Using UPET, we computed the Young's modulus, bulk modulus and Debye temperature of 6 crystals of space group Cmcm at the PET-OMat-S level. The results are listed in the table.

```
crystal,Young's modulus (GPa),bulk modulus (GPa),elastic Debye temperature (K)
CoRh,236.08,167,421.7
Ti3CN2,437.29,252,907.5
FeCo6Pt,213.50,164,406.9
CuAgAu2Sn2,55.35,85,165.8
ZrTi2N3,342.57,250,715.9
VCo2SiGe,92.53,168,313.9
```

The highest bulk modulus in the table belongs to Ti3CN2 (252 GPa) and the lowest bulk modulus to CuAgAu2Sn2 (85 GPa). The Debye temperature and the bulk modulus are positively correlated: where the Debye temperature is higher, the bulk modulus is usually higher too. This trend is not without exceptions. CoRh has a higher Debye temperature than VCo2SiGe (421.7 K against 313.9 K), yet its bulk modulus is lower (167 GPa against 168 GPa).